Computed change in volume per atom, substitution energy and distance to the site's neighbours of point defects in crystals that contain molybdenum

Here is a table of 9 point defects in crystals that contain molybdenum with their change in volume per atom, substitution energy and distance to the site's neighbours, all calculated with PET-OMat-S in UPET 0.3.1.

```
crystal     crystal structure                      defect  change in volume (%)  substitution energy (eV)  mean distance to neighbours (Å)
ZrHfWMo3                  R3m  Fe-doped, cell of 24 atoms                 -1.39                     0.149                             2.63
Re2MoSe4                   P1  Ru-doped, cell of 28 atoms                  0.13                     0.109                             2.62
Mo5Si3                 I4/mcm   C-doped, cell of 32 atoms                 -1.78                     2.825                             2.47
MoP2                 P6_3/mmc  Nb-doped, cell of 24 atoms                  0.63                    -0.268                             2.47
MoN                  P6_3/mmc  La-doped, cell of 32 atoms                  3.78                     0.915                             2.41
NbPt4MoSi6                 Pm  Co-doped, cell of 24 atoms                 -1.55                     0.855                             2.37
NbMoCN                 P6_3mc   P-doped, cell of 32 atoms                  2.54                     0.787                             2.35
WMoN2                  Pmc2_1  Ti-doped, cell of 32 atoms                 -0.33                    -2.198                             2.20
CoMo3B3                  Cmcm  Mn-doped, cell of 42 atoms                  0.25                     0.248                             2.09
```

The highest substitution energy in the table belongs to C-doped Mo5Si3 (2.825 eV), and the lowest to Ti-doped WMoN2 (-2.198 eV). Comparing the change in volume per atom with the substitution energy across the table, no obvious trend shows up.

For clarity, these are neutral defects, and the energies assume atoms are exchanged with the pure elements.